**Degree of spin polarisation near the Fermi level and volume per atom in a set of crystals of space group P4/mmm**

The table below gives the degree of spin polarisation near the Fermi level and volume per atom of 9 crystals of space group P4/mmm, calculated with vdW-DF-cx in SIESTA 5.4.2.

| crystal | degree of spin polarisation (%) | volume per atom (Å³) |
|---|---|---|
| Fe6NiPt | 59.8 | 12.0 |
| V2MnFe | 42.0 | 11.5 |
| FeNi | 30.5 | 10.8 |
| CaCoO2 | 74.2 | 11.2 |
| Co2AgIr | 58.9 | 13.1 |
| Co3Ni | 71.2 | 10.5 |
| NiPt | 49.3 | 13.0 |
| Co6NiPt | 68.7 | 11.2 |
| Fe3Ni2 | 11.8 | 10.8 |

Within this set, knowing the degree of spin polarisation near the Fermi level of a crystal says little about its volume per atom. The largest volume per atom in the table belongs to Co2AgIr (13.1 Å³). The smallest volume per atom belongs to Co3Ni (10.5 Å³).